# Formation energy, volume per atom, density and shear modulus for a set of crystals of space group C2

For 9 crystals of space group C2, the table shows the formation energy, volume per atom, density and shear modulus. These were obtained from MACE-MPA-0 calculations in MACE 0.3.16.

```
crystal       formation energy (eV/atom)  volume per atom (Å³)  density (g/cm³)  shear modulus (GPa)
Li4AlGa3O8                         -2.33                  11.5             3.53                   46
YTiTa2O8                           -3.14                  12.0             7.24                   30
Y2Sc2GaInN6                        -1.11                  12.8             5.80                   69
LaY2ScSi4O14                       -3.35                  13.4             3.94                   49
Zn2HgO3                            -1.12                  14.2             7.39                   28
TiWSi2Ge2                          -0.29                  14.6             8.22                  116
Ta3SiGe5                           -0.26                  15.9            10.86                  124
ZrTaSi2Ge2                         -0.40                  16.2             8.10                  107
MgCdSi2As2P2                       -0.27                  22.8             3.68                   27
```

The shear modulus is highest for Ta3SiGe5, with 124 GPa. It is lowest for MgCdSi2As2P2, with 27 GPa. Most crystals with a higher shear modulus also have a higher density. The rule is not strict. LaY2ScSi4O14 and Zn2HgO3 go against this tendency. The shear modulus of LaY2ScSi4O14 is higher, 49 GPa against 28 GPa. Yet its density is lower, 3.94 g/cm³ against 7.39 g/cm³. If only the 3 crystals that contain germanium are counted, the mean shear modulus is 116 GPa. The other crystals give a mean of 42 GPa.